# Minimum direct gaps for a set of crystals of space group Cm

The minimum direct gaps of 7 crystals of space group Cm were computed with rev-vdW-DF2 in VASP. The table collects the results. All structures were first relaxed with r2SCAN. The mean atomic mass is not a calculated result. It follows from the formula.

```
crystal    minimum direct gap (eV)  mean atomic mass (u)
SiGe                         1.002                    50
CaVAsO6                      2.218                    29
NbVMoO8                      1.585                    33
Ge6TeSe5                     0.572                    80
Ge8Te5Se3                    0.454                    91
MgZn2Te3                     1.197                    90
Ge2TeSe                      0.600                    88
```

There is a tendency for the mean atomic mass to decrease as the minimum direct gap increases. MgZn2Te3 and Ge6TeSe5 go against this tendency. The minimum direct gap of MgZn2Te3 is larger (1.197 eV against 0.572 eV), yet its mean atomic mass is higher (90 u against 80 u).